### Crystals of three elements: elastic constant C13, density of states near the Fermi level and band gap

The table lists the elastic constant C13, density of states near the Fermi level and band gap of 6 crystals of three elements. All values were calculated with GFN1-xTB in tblite.

```
crystal,structure,C13 (GPa),DOS within 0.2 eV of the Fermi level (states/eV per atom),band gap (eV)
Si6GePb,P3m1,41,0.220,0.0
LiW3S6,P-3m1,39,0.473,0.0
TaSi4Ge5,I-4m2,69,0.699,0.0
NbMoS4,R3m,13,0.746,0.0
B2AsN,P3m1,104,0.015,0.0
Si5Ge2Pb,R3m,44,0.209,0.0
```

The elastic constant C13 and the density of states near the Fermi level tend to move in opposite directions. A higher elastic constant C13 mostly goes with a lower density of states near the Fermi level. The tendency does not hold for TaSi4Ge5 and Si6GePb. The elastic constant C13 of TaSi4Ge5 is higher (69 GPa, against 41 GPa for Si6GePb). Its density of states near the Fermi level is higher (0.699 states/eV per atom, against 0.220 states/eV per atom).